I calculated the minimum direct gaps of 7 crystals with the zinc-blende structure with LDA+SOC, using Elk, and the table lists the results. The structures used here had been relaxed beforehand with PBEsol, not with the method of the calculations themselves. The mean atomic mass in the table is not a result of the calculations. It follows directly from the formula.

\begin{tabular}{lrr}
\hline
crystal & mean atomic mass (u) & minimum direct gap (eV) \\
\hline
BP & 20.9 & 3.352 \\
AlP & 29.0 & 3.027 \\
GaP & 50.3 & 1.636 \\
SiGe & 50.4 & 1.321 \\
CdS & 72.2 & 0.844 \\
CdTe & 120.0 & 0.214 \\
CdSe & 95.7 & 0.205 \\
\hline
\end{tabular}

I find the largest minimum direct gap for BP and the smallest for CdSe, at 3.352 eV and 0.205 eV respectively. I see a general tendency for the mean atomic mass to be lower in crystals whose minimum direct gap is larger. Compare CdTe and CdSe. Although the minimum direct gap of CdTe (0.214 eV) is larger than that of CdSe (0.205 eV), the mean atomic mass of CdTe (120.0 u) is higher than that of CdSe (95.7 u). Among the crystals that contain phosphorus, 3 in all, the minimum direct gap averages 2.672 eV. The remaining crystals average 0.646 eV. In the series BP 3.352 eV, AlP 3.027 eV, GaP 1.636 eV a single element is replaced by the next one down its group each time, and each replacement lowers the minimum direct gap.